Phosphorus-doped crystals: distance to the site's neighbours and change in volume per atom

This table holds 13 phosphorus-doped crystals. Each row gives the distance to the site's neighbours and change in volume per atom, calculated with PET-MAD-S 1.6 in UPET.

| crystal | crystal structure | defect | mean distance to neighbours (Å) | change in volume (%) |
|---|---|---|---|---|
| NbMo3As4 | Pm | P-doped, −1% biaxial strain in the (001) plane, cell of 32 atoms | 2.65 | −0.248 |
| Si2Ge3Sn | P3m1 | P-doped, cell of 24 atoms | 2.52 | −0.724 |
| Cd2TeS | P-4m2 | P-doped, cell of 32 atoms | 2.49 | −1.999 |
| Si3Ge7 | R3m | P-doped, cell of 40 atoms | 2.44 | −0.013 |
| SiGe3 | P-4m2 | P-doped, cell of 32 atoms | 2.43 | 0.100 |
| NbMo3C2N2 | P3m1 | P-doped, +1.2% biaxial strain in the (0001) plane, cell of 32 atoms | 2.37 | 1.478 |
| Si7Ge | R3m | P-doped, cell of 32 atoms | 2.35 | −0.977 |
| GaTlTeSe | Ama2 | P-doped, cell of 32 atoms | 2.35 | −0.854 |
| SiGe | zinc blende | P-doped, cell of 32 atoms | 2.34 | −0.892 |
| Ti2C | R-3m | P-doped, cell of 36 atoms | 2.31 | 2.022 |
| YB4 | P4/mbm | P-doped, cell of 40 atoms | 1.88 | 2.175 |
| WSi4C5 | R3m | P-doped, cell of 40 atoms | 1.83 | −0.581 |
| SiO2 | P4_12_12 | P-doped, cell of 48 atoms | 1.53 | −0.717 |

P-doped NbMo3As4 has the largest distance to the site's neighbours in the table, at 2.65 Å. P-doped SiO2 has the smallest, at 1.53 Å. The change in volume per atom neither rises nor falls in any clear way with the distance to the site's neighbours here. Compare P-doped NbMo3C2N2 with P-doped GaTlTeSe. The distance to the site's neighbours is almost equal (2.37 Å and 2.35 Å). The change in volume per atom is not (1.478 % and −0.854 %).